Calculated bulk modulus and mean nearest-neighbour distance for crystals of space group Pm that contain cobalt

The table lists bulk modulus and mean nearest-neighbour distance for 11 crystals of space group Pm that contain cobalt. We compute every value with PET-OMat-S, running UPET 0.3.1.

| crystal | bulk modulus (GPa) | mean nearest-neighbour distance (Å) |
|---|---|---|
| ZrTi2CoSi4 | 135 | 2.431 |
| CoNi2IrSi4 | 179 | 2.318 |
| MnFe4Co | 162 | 2.439 |
| CoPt7Si8 | 177 | 2.389 |
| CoPd3B4 | 207 | 1.996 |
| CoNi2Cu4Ir | 170 | 2.520 |
| VCo8Si2Ge | 208 | 2.342 |
| CoCuAu2Pd2 | 146 | 2.628 |
| CoNiRu6Si4 | 233 | 2.421 |
| Al3In3Co2CuAu | 96 | 2.530 |
| TaCo4Ni3Si4 | 190 | 2.341 |

CoNiRu6Si4 has the highest bulk modulus in the table, 233 GPa, and Al3In3Co2CuAu has the lowest, 96 GPa. When the bulk modulus goes up, the mean nearest-neighbour distance mostly goes down.

Take CoNiRu6Si4 and CoNi2IrSi4. The bulk modulus of CoNiRu6Si4 is higher, 233 GPa against 179 GPa, but its mean nearest-neighbour distance, 2.421 Å, is larger than that of CoNi2IrSi4, 2.318 Å. Among these crystals, 3 contain copper. Their bulk modulus averages 137 GPa, compared with 186 GPa for the others.

A calculation like this does not settle whether all these crystals can be made. Some of them exist only on paper.